The table below gives the maximum shift of a host atom and defect formation energy of 14 point defects in crystals that contain titanium. All values were obtained from rev-vdW-DF2 calculations carried out in VASP.

| crystal | crystal structure | defect | max. shift of a host atom (Å) | defect formation energy (eV) |
|---|---|---|---|---|
| TiMoTe3Se | P3m1 | Se vacancy, cell of 23 atoms | 0.9 | 1.888 |
| TiMoS4 | R3m | Mo vacancy, cell of 23 atoms | 0.6 | 6.097 |
| HfTiSe4 | P-3m1 | Hf vacancy, cell of 23 atoms | 0.0 | 6.579 |
| HfTiSe2S2 | P2/m | Se-on-S antisite, cell of 24 atoms | 0.0 | 0.491 |
| TiWTe2Se2 | P3m1 | Ti vacancy, cell of 23 atoms | 0.1 | 3.164 |
| TiSn2Se2S4 | P3m1 | Ti interstitial, cell of 37 atoms | 0.2 | -2.048 |
| TiSn2Se6 | C2/m | Sn vacancy, cell of 26 atoms | 1.2 | 1.981 |
| ZrTiSe2S2 | P-3m1 | O interstitial, cell of 25 atoms | 1.0 | 0.771 |
| TiSnSe2S2 | P3m1 | Cu interstitial, cell of 25 atoms | 0.3 | -0.145 |
| TiPtSe2S2 | P-3m1 | Ti vacancy, cell of 23 atoms | 0.7 | 5.895 |
| TiWSe2S2 | P-6m2 | Ti vacancy, cell of 23 atoms | 1.0 | 4.392 |
| TiMoSe2S2 | P3m1 | S vacancy (next to 3 Ti), cell of 23 atoms | 0.6 | 2.125 |
| TiWMo2Te8 | P3m1 | Te vacancy (site 8 of 8), cell of 35 atoms | 1.8 | 2.510 |
| TiMoSeS3 | P3m1 | Mo-on-Se antisite (next to 3 Mo), cell of 36 atoms | 0.3 | 3.588 |

At 6.579 eV, the defect formation energy of the Hf vacancy in HfTiSe4 is the highest in the set. The lowest value, -2.048 eV, belongs to the Ti interstitial in TiSn2Se2S4. We find no evident correlation between the defect formation energy and the maximum shift of a host atom across these crystals. Averaged over the 3 crystals that contain tin, the defect formation energy is -0.071 eV. For the other crystals the mean is 3.409 eV. Only neutral defects are considered, and atoms are taken from or returned to the pure elements.